**Table of mean nearest-neighbour distance and effective electron mass for crystals that contain gallium**

For 16 crystals that contain gallium, the mean nearest-neighbour distance and effective electron mass were calculated with HSE06 using the unnamed code, and the results are given in the following table.

```
crystal	structure	mean nearest-neighbour distance (Å)	electron mass (mₑ)
Ga5In3Sb8	I-4m2	2.6970	0.026
LiGa2AgSe4	I-4	2.4680	0.181
Al2Ga4As3P3	P3m1	2.3980	0.198
GaAg2BS4	I-4	2.1394	0.222
GaAg2BSe4	I-4	2.2663	0.140
MgGaInS4	R3m	2.4376	0.208
Gd3GaO6	Cm	2.0673	0.430
GaInCdTe4	I-4	2.6962	0.137
AlGa3Sb3P	Pmm2	2.5648	0.152
LiGaSe2	I-42d	2.4500	0.259
GaAg2BSe2S2	C2	2.1799	0.181
AlGaAg2O4	P-3m1	1.9946	0.631
ScGaO3	R-3c	1.9705	1.359
LaGaO3	R-3c	2.0622	0.476
Li2GaInS4	I-4	2.3480	0.330
AlGa2Au3O6	C2/m	1.9789	0.459
```

The mean nearest-neighbour distance and the effective electron mass generally moved in opposite directions: a larger mean nearest-neighbour distance mostly went with a smaller effective electron mass. One exception was LiGaSe2, whose mean nearest-neighbour distance of 2.4500 Å was larger than the 2.1799 Å of GaAg2BSe2S2, while its effective electron mass, 0.259 mₑ, was larger than that of GaAg2BSe2S2, 0.181 mₑ.

Of the crystals in the table, Ga5In3Sb8 had the largest mean nearest-neighbour distance, at 2.6970 Å, and ScGaO3 the smallest, at 1.9705 Å. Although their mean nearest-neighbour distance was almost identical, 1.9705 Å for ScGaO3 and 1.9789 Å for AlGa2Au3O6, the two differed clearly in effective electron mass, with 1.359 mₑ against 0.459 mₑ.